**Formation energy and lattice parameter a of crystals of space group P6/mmm: calculated values**

Calculations with PBE+rVV10L in VASP 6.6.1 were made for 7 crystals of space group P6/mmm, and the formation energy and lattice parameter a obtained from them are listed below.

| crystal | formation energy (eV/atom) | a (Å) |
|---|---|---|
| NbSi2 | -0.1046 | 4.3994 |
| LaZn3Si2 | -0.1931 | 5.6162 |
| SrGa2 | -0.5043 | 4.3521 |
| LaRu3Si2 | -0.6287 | 5.6755 |
| YGa2 | -0.6824 | 4.2038 |
| LaGa2 | -0.7170 | 4.3173 |
| LaIr3Si2 | -0.9314 | 5.6421 |

Across these crystals, the lattice parameter a did not follow the formation energy in any recognisable way. Of all the crystals listed, NbSi2 had the highest formation energy and LaIr3Si2 the lowest.